The bulk modulus, elastic constant C33 and mean nearest-neighbour distance given here for 9 crystals that contain oxygen are computed values. They come from N12 calculations carried out with VASP.

| crystal | structure | bulk modulus (GPa) | C33 (GPa) | mean nearest-neighbour distance (Å) |
|---|---|---|---|---|
| MgSiO3 | R3c | 241 | 405.77 | 1.788 |
| Mg2ZnCdO4 | R-3m | 163 | 311.91 | 2.132 |
| LuAuO2 | P6_3/mmc | 131 | 311.70 | 2.071 |
| MgTiO3 | R3c | 171 | 267.82 | 1.872 |
| BaSrTi2O6 | R3m | 125 | 241.22 | 2.035 |
| BaTiO3 | R3m | 110 | 229.57 | 2.037 |
| Rb2KTaNb2O9 | P3m1 | 109 | 219.54 | 2.059 |
| Rb2KNb3O9 | P3m1 | 99 | 203.12 | 2.046 |
| K2O | rutile | 23 | 51.16 | 2.634 |

Crystals with a higher elastic constant C33 tend to have a higher bulk modulus. The trend is not strict. An example against the trend is Mg2ZnCdO4. Its elastic constant C33 of 311.91 GPa exceeds the 267.82 GPa of MgTiO3. Its bulk modulus of 163 GPa is nonetheless lower than that of MgTiO3, which is 171 GPa. The 3 crystals that contain potassium have a mean elastic constant C33 of 157.94 GPa. For the others, the mean is 294.67 GPa. The calculations do not establish that each crystal can be made. Some of the crystals exist only on paper.